## Formation energy, volume per atom, longitudinal speed of sound and Debye temperature across crystals of space group Pmm2

Calculated values of formation energy, volume per atom, longitudinal speed of sound and Debye temperature for 9 crystals of space group Pmm2 follow. All runs used SevenNet-l3i5 in SevenNet 0.13.0.

| crystal | formation energy (eV/atom) | volume per atom (Å³) | longitudinal speed of sound (km/s) | elastic Debye temperature (K) |
|---|---|---|---|---|
| BaHf2SnO6 | -2.94 | 14.7 | 4.937 | 319.0 |
| Zn3HgTe3S | -0.42 | 28.8 | 3.439 | 189.4 |
| BaCaHf2O6 | -3.33 | 14.4 | 5.820 | 439.6 |
| TiVN2 | -1.32 | 9.2 | 9.052 | 778.8 |
| HfTiW2Si4 | -0.31 | 15.7 | 4.684 | 302.8 |
| Ba5SrGaBiO2 | -1.38 | 33.3 | 2.943 | 158.4 |
| Ca2In2O5 | -2.09 | 16.1 | 5.335 | 355.9 |
| VMoN2 | -0.74 | 9.5 | 8.239 | 657.0 |
| Zr2HfVN4 | -1.51 | 11.4 | 6.788 | 523.5 |

The longitudinal speed of sound ranges from 2.943 km/s for Ba5SrGaBiO2 to 9.052 km/s for TiVN2. Ranking the crystals by longitudinal speed of sound gives the same sequence as ranking them by Debye temperature. The 3 crystals that contain vanadium have a mean longitudinal speed of sound of 8.026 km/s, the others one of 4.526 km/s.